Listed below are 12 films with (010) faces with their band gap and electron affinity, calculated in VASP at the PBE level.

| crystal | crystal structure | film | band gap (eV) | electron affinity (eV) |
|---|---|---|---|---|
| MgZnO2(010) | C2/m | 4.6 Å | 0.1 | 4.34 |
| GaIn4Sb5(010) | Cm | 7.0 Å | 0.3 | 4.31 |
| Si2Ge3Sn(010) | Imm2 | 12.3 Å, H-capped | 0.6 | 3.64 |
| In4As2PN(010) | Cm | 6.2 Å | 0.6 | 4.39 |
| SiGe(010) | Imm2 | 17.8 Å, H-capped | 0.9 | 3.60 |
| Ga3AlN4(010) | Cm | 8.0 Å | 1.8 | 3.93 |
| HfO2(010) | P2_1/c | 7.8 Å | 1.9 | 1.91 |
| Cd5Te3Se2(010) | Cm | 4.6 Å | 1.9 | 3.64 |
| Ga2S3(010) | Cc | 6.6 Å | 2.0 | 4.12 |
| ZrO2(010) | – | 8 Å, Zr at the surface | 2.0 | 1.67 |
| ZrTiPb2O6(010) | Amm2 | 12.0 Å | 2.5 | 2.83 |
| Y2O3(010) | Pbcn | 5.8 Å | 2.7 | 2.68 |

The electron affinity is largest for In4As2PN(010), at 4.39 eV, and smallest for ZrO2(010), at 1.67 eV. As a tendency, the crystals with the larger electron affinities have the smaller band gaps. Ga2S3(010) and SiGe(010) depart from this tendency. The electron affinity of Ga2S3(010) is larger (4.12 eV against 3.60 eV), but its band gap is larger (2.0 eV against 0.9 eV). The 5 crystals that contain oxygen have a mean electron affinity of 2.69 eV, the others a mean of 3.95 eV.